For 15 crystals that contain cadmium, the volume per atom, bulk modulus and density were calculated with PET-OMAD-S using UPET, and the results are collected in the table below.

```
crystal       structure  volume per atom (Å³)  bulk modulus (GPa)  density (g/cm³)
ZnAl4CdSe8           C2                  24.4                38.2              4.5
MgCd3Te4          P-4m2                  34.0                38.8              5.3
Mg5CdTe3Se2S         Cm                  29.2                40.9              3.8
ZnCdHgTe3          P3m1                  32.3                42.2              6.5
Zn2CdHgTe4          R3m                  31.2                43.9              6.4
Cd4P2Se           P-6m2                  27.0                46.3              5.2
Cd6TeSe3S2           C2                  27.8                51.9              5.5
Cd2SnPb2Se5         R3m                  25.4                54.6              7.5
Cd7Se2S5          I-4m2                  25.7                57.3              5.1
MgZnCdS3         C222_1                  22.0                63.1              3.7
ZnCd2S3            Imm2                  22.7                64.5              4.7
CdZnS2             P3m1                  21.9                66.1              4.6
CdAs          NiAs type                  22.1                69.1              7.0
CdGeN2              R3m                  13.4               127.3              6.6
Zn2CdO3           I-4m2                  13.1               128.7              6.2
```

Sorting the table by volume per atom shows the bulk modulus generally decreasing, with some exceptions. The tendency does not hold for Zn2CdHgTe4 and ZnAl4CdSe8. The volume per atom is 31.2 Å³ for Zn2CdHgTe4 and 24.4 Å³ for ZnAl4CdSe8, while the bulk modulus is 43.9 GPa and 38.2 GPa respectively, so the bulk modulus of Zn2CdHgTe4 is higher. For the 5 entries that contain tellurium, the mean bulk modulus comes to 43.5 GPa. For all other entries it is 71.5 GPa. At 128.7 GPa, the bulk modulus of Zn2CdO3 is the highest in the set. At the other end, ZnAl4CdSe8 has a bulk modulus of 38.2 GPa.